The table below collects the ionisation energy, electron affinity and minimum direct gap of 14 films with (001) faces, all of them calculated with HSE06 in Quantum ESPRESSO. The crystal structures used here had been relaxed beforehand with r2SCAN.

| crystal | crystal structure | film | ionisation energy (eV) | electron affinity (eV) | minimum direct gap (eV) |
|---|---|---|---|---|---|
| CsAgCl2(001) | Cmcm | 8.3 Å | 6.41 | 2.27 | 4.14 |
| TiO2(001) | Pbcn | 4.9 Å | 8.01 | 4.02 | 3.99 |
| SiO2(001) | rutile | 12.1 Å | 7.79 | 3.36 | 4.43 |
| CaSO4(001) | Cmcm | 10.5 Å | 8.33 | 1.14 | 7.81 |
| LiScO2(001) | P4_12_12 | 9.9 Å | 5.94 | 1.34 | 4.60 |
| BaO(001) | rock salt | 8.4 Å | 3.84 | 0.90 | 3.04 |
| CaCl2(001) | Pnnm | 4.1 Å | 8.94 | 2.09 | 6.85 |
| SrS(001) | rock salt | 14.9 Å | 5.14 | 1.64 | 3.50 |
| NaHS(001) | P2_1/m | 11.6 Å | 5.94 | 1.63 | 4.35 |
| MgNb2S4(001) | Pnnm | 8.4 Å | 4.60 | 4.04 | 0.56 |
| ZrTiO4(001) | P2_1 | 10.2 Å | 4.84 | 1.24 | 3.60 |
| La3SiI5(001) | P-1 | 9.1 Å | 4.28 | 3.24 | 1.05 |
| CdCl2(001) | Pnnm | 9.7 Å | 8.22 | 4.61 | 3.69 |
| CaMoO4(001) | I4_1/a | 8.5 Å | 8.53 | 3.70 | 4.83 |

Comparing the minimum direct gap with the ionisation energy, one finds that the two mostly rise together, a larger minimum direct gap going with a higher ionisation energy in most of the table. The tendency does not hold everywhere. Compared with CdCl2(001), LiScO2(001) has the larger minimum direct gap (4.60 eV against 3.69 eV) but an ionisation energy that is lower, 5.94 eV against 8.22 eV. The largest minimum direct gap in the table belongs to CaSO4(001) and the smallest to MgNb2S4(001), the two values being 7.81 eV and 0.56 eV.